Table of Debye temperature and Grüneisen parameter for crystals that contain lutetium

For 7 crystals that contain lutetium, we calculated the Debye temperature and Grüneisen parameter with PET-OMAD-S, using UPET 0.3.1, and collect the results in the following table.

\begin{tabular}{lrr}
\hline
crystal & elastic Debye temperature (K) & Grüneisen parameter at 300 K \\
\hline
LuZr2B6 (R-3m) & 766.43 & 2.6 \\
LuOF (R-3m) & 462.71 & 1.6 \\
LuTi3H8 (Pm-3m) & 415.82 & 1.3 \\
Lu2VAsO8 (I-4m2) & 405.97 & 0.0 \\
LuOs2Si2 (I4/mmm) & 308.12 & 1.8 \\
LuPdSb (half-Heusler) & 238.24 & 2.1 \\
LuAuSn (half-Heusler) & 211.76 & 2.1 \\
\hline
\end{tabular}

We find no clear connection between the Grüneisen parameter and the Debye temperature for these crystals. At the two ends of the range in Grüneisen parameter are LuZr2B6, with 2.6, and Lu2VAsO8, with 0.0.